**Results on volume per atom, density and minimum optical phonon frequency for crystals of space group Pmm2 that contain oxygen**

For 6 crystals of space group Pmm2 that contain oxygen, the volume per atom, density and minimum optical phonon frequency have been calculated with MACE-MPA-0, using MACE 0.3.16. The results are collected in the table below. It should be stated that the mean atomic mass follows from the formula alone and is not a calculated quantity.

```json
[
  {"crystal": "ScTaPb2O6", "volume per atom (Å³)": 14.18, "density (g/cm³)": 8.625, "min. optical phonon at Γ (cm⁻¹)": -75, "mean atomic mass (u)": 73.63},
  {"crystal": "ScNbPb2O6", "volume per atom (Å³)": 14.49, "density (g/cm³)": 7.428, "min. optical phonon at Γ (cm⁻¹)": -88, "mean atomic mass (u)": 64.83},
  {"crystal": "ScTaSn2O6", "volume per atom (Å³)": 14.64, "density (g/cm³)": 6.344, "min. optical phonon at Γ (cm⁻¹)": -120, "mean atomic mass (u)": 55.93},
  {"crystal": "ZrTiSn2O6", "volume per atom (Å³)": 15.02, "density (g/cm³)": 5.223, "min. optical phonon at Γ (cm⁻¹)": 32, "mean atomic mass (u)": 47.25},
  {"crystal": "ScTaGe2O6", "volume per atom (Å³)": 13.88, "density (g/cm³)": 5.590, "min. optical phonon at Γ (cm⁻¹)": -241, "mean atomic mass (u)": 46.72},
  {"crystal": "LiNb2AlO6", "volume per atom (Å³)": 12.16, "density (g/cm³)": 4.311, "min. optical phonon at Γ (cm⁻¹)": -145, "mean atomic mass (u)": 31.57}
]
```

The minimum optical phonon frequency ranges from −241 cm⁻¹ for ScTaGe2O6 to 32 cm⁻¹ for ZrTiSn2O6. A larger volume per atom is, for the most part, accompanied by a higher minimum optical phonon frequency. The comparison of ScTaSn2O6 with ScTaPb2O6 runs against this tendency. Although the volume per atom of ScTaSn2O6 is larger, at 14.64 Å³ compared with 14.18 Å³, its minimum optical phonon frequency of −120 cm⁻¹ is lower than the −75 cm⁻¹ of ScTaPb2O6. For the series ScTaGe2O6 −241 cm⁻¹, ScTaSn2O6 −120 cm⁻¹, ScTaPb2O6 −75 cm⁻¹, which changes one element down a group, the minimum optical phonon frequency grows at each step without interruption. Taking separately the 3 crystals that contain tantalum, one obtains a mean minimum optical phonon frequency of −145 cm⁻¹. The other crystals give a mean of −67 cm⁻¹. As is customary, imaginary phonon frequencies are reported in the table as negative numbers. Their occurrence indicates that this form of the structure is not stable.